For 9 crystals of space group P6_3/mcm I computed the transverse speed of sound, lattice parameter a and formation energy with MACE-MPA-0. The calculations were carried out in MACE, and the table summarizes the results.

```
crystal    transverse speed of sound (km/s)  a (Å)  formation energy (eV/atom)
Lu2Si3O9                                3.1   6.47                       −3.27
In2Si3O9                                3.2   6.39                       −2.45
Sc5PtSb3                                2.4   8.68                       −0.93
Zr5Bi3P                                 2.6   8.74                       −0.66
Zr5Bi3As                                2.6   8.78                       −0.59
Li2CS3                                  3.2   5.66                       −0.55
Zr5Bi3Sb                                2.2   8.94                       −0.44
Hf3V2Al3                                2.2   7.92                       −0.28
Hf3Cr2Al3                               2.5   7.91                       −0.22
```

I observe a general tendency for the lattice parameter a to be smaller in crystals whose transverse speed of sound is higher, with some exceptions. This does not hold for Zr5Bi3As and Hf3V2Al3. Although Zr5Bi3As has the higher transverse speed of sound (2.6 km/s against 2.2 km/s), its lattice parameter a (8.78 Å) is larger than that of Hf3V2Al3 (7.92 Å).